## Films that contain titanium: ionisation energy, mean nearest-neighbour distance and electron affinity

The table lists ionisation energy, mean nearest-neighbour distance and electron affinity for 15 films that contain titanium, calculated with PBE in Quantum ESPRESSO 7.5.

| crystal | crystal structure | film | ionisation energy (eV) | mean nearest-neighbour distance (Å) | electron affinity (eV) |
|---|---|---|---|---|---|
| TiWO5(100) | Pmn2_1 | 5.7 Å | 7.1 | 1.782 | 5.20 |
| TiSiO4(010) | Cmmm | 6.4 Å | 7.7 | 1.794 | 6.23 |
| TiO2(100) | C2/m | 5.9 Å | 7.9 | 1.849 | 4.52 |
| CaTi2O5(010) | Pmmn | 17.6 Å | 6.7 | 1.883 | 3.87 |
| TiGeO4(010) | Cmmm | 16.3 Å | 7.6 | 1.896 | 6.52 |
| HfTiO4(001) | C2/m | 13.0 Å | 8.4 | 1.902 | 5.34 |
| TiSiC2(10-10) | P6_3mc | 11.2 Å | 4.8 | 1.907 | 4.30 |
| TiSnO4(100) | I-4m2 | 7.8 Å | 7.1 | 1.929 | 4.47 |
| Ti3SO5(100) | – | 14 Å, S at the surface | 6.3 | 1.958 | 6.14 |
| MgTiN2(001) | Pnma | 10.7 Å | 4.1 | 1.963 | 2.82 |
| SrTiO3(100) | I4/mcm | 5.6 Å | 5.5 | 1.974 | 2.38 |
| Zr2HfTiO8(010) | Cmmm | 10.3 Å | 6.8 | 1.998 | 5.26 |
| TiNiSi(110) | half-Heusler | 7.9 Å | 4.1 | 2.339 | 3.97 |
| TiPtSi2(100) | Pmn2_1 | 3.6 Å | 3.9 | 2.402 | 3.82 |
| TiPtSi(110) | half-Heusler | 8.3 Å | 4.2 | 2.478 | 4.07 |

A larger mean nearest-neighbour distance is mostly accompanied by a lower ionisation energy. HfTiO4(001) and TiWO5(100) deviate from this tendency. HfTiO4(001) has the larger mean nearest-neighbour distance of the two (1.902 Å against 1.782 Å), yet its ionisation energy is higher than that of TiWO5(100) (8.4 eV against 7.1 eV). Ti3SO5(100) and MgTiN2(001) have nearly the same mean nearest-neighbour distance (1.958 Å and 1.963 Å) but clearly different ionisation energies (6.3 eV and 4.1 eV).